Table contents: maximum atomic spin moment and surface energy of 7 films that contain boron, from PBEsol calculations performed with the unnamed plane-wave code.

```
crystal,crystal structure,film,max. spin moment of an atom (μB),surface energy (J/m²)
CrB2(10-11),P6/mmm,5.8 Å,0.0,1.7
FeNi3B4(010),Amm2,7.1 Å,1.6,2.8
FeNiB2(010),Amm2,8.6 Å,1.7,3.3
CeB6(111),Pm-3m,7.1 Å,0.5,1.8
Fe2B(101),I4/mcm,4.8 Å,2.3,3.2
NdB6(110),Pm-3m,8.7 Å,3.3,3.1
VMnB2(010),Amm2,6.0 Å,2.3,4.2
```

Crystals with a higher surface energy tend to have a larger maximum atomic spin moment. For FeNiB2(010) and NdB6(110) the trend does not hold: FeNiB2(010) has the higher surface energy (3.3 J/m², 3.1 J/m² for NdB6(110)), and its maximum atomic spin moment of 1.7 μB is smaller than the 3.3 μB of NdB6(110).